Let us work through a set of 18 films that contain copper. Their mean nearest-neighbour distance and surface energy were calculated with VASP 6.6.1 at the PBEsol level and are listed below.

| crystal | crystal structure | film | mean nearest-neighbour distance (Å) | surface energy (J/m²) |
|---|---|---|---|---|
| CoNi2Cu2(110) | I4/mmm | 5.2 Å | 2.4098 | 2.4 |
| ZnCu2(100) | I4/mmm | 5.3 Å | 2.4411 | 1.6 |
| ZrCuSi2(100) | P4/nmm | 3.7 Å | 2.3641 | 1.9 |
| InCuO2(11-20) | P3m1 | 3.4 Å | 1.9464 | 0.6 |
| Co2Ni2Cu(001) | Immm | 18.6 Å | 2.4051 | 2.9 |
| CoCuSi2(100) | Pmn2_1 | 5.1 Å | 2.2371 | 2.0 |
| CuIr2(101) | I4/mcm | 5.3 Å | 2.4447 | 1.9 |
| Al2CoCu(100) | Pmn2_1 | 8.2 Å | 2.4136 | 1.6 |
| NiCu2Ag(100) | I-4m2 | 7.4 Å | 2.5064 | 1.7 |
| Cu2IN(100) | C2 | 9.3 Å | 1.9830 | 0.3 |
| Al3CuRu(110) | I4mm | 4.4 Å | 2.5582 | 1.5 |
| ScCu2IN2(11-20) | P-6m2 | 9.7 Å | 2.0859 | 0.5 |
| AlCuO2(100) | Pna2_1 | 13.0 Å | 1.7808 | 1.1 |
| Zn3Ni2Cu(110) | P4/mmm | 7.6 Å | 2.4526 | 1.7 |
| CrCuSe2(11-20) | R3m | 3.7 Å | 2.3501 | 0.5 |
| AlNiCu2(11-20) | R-3m | 5.2 Å | 2.4067 | 1.7 |
| Cu2AgPt(110) | Pmm2 | 6.6 Å | 2.5825 | 1.4 |
| CuAuSn8(010) | C222 | 17.4 Å | 2.7446 | 0.5 |

In this set of crystals, knowing the mean nearest-neighbour distance tells us little about the surface energy. The mean surface energy is 2.2 J/m² for the 4 crystals that contain cobalt and 1.2 J/m² for those that do not. Co2Ni2Cu(001) and AlNiCu2(11-20) have almost equal mean nearest-neighbour distance, 2.4051 Å and 2.4067 Å. Their surface energy, however, is quite different, 2.9 J/m² for Co2Ni2Cu(001) and 1.7 J/m² for AlNiCu2(11-20).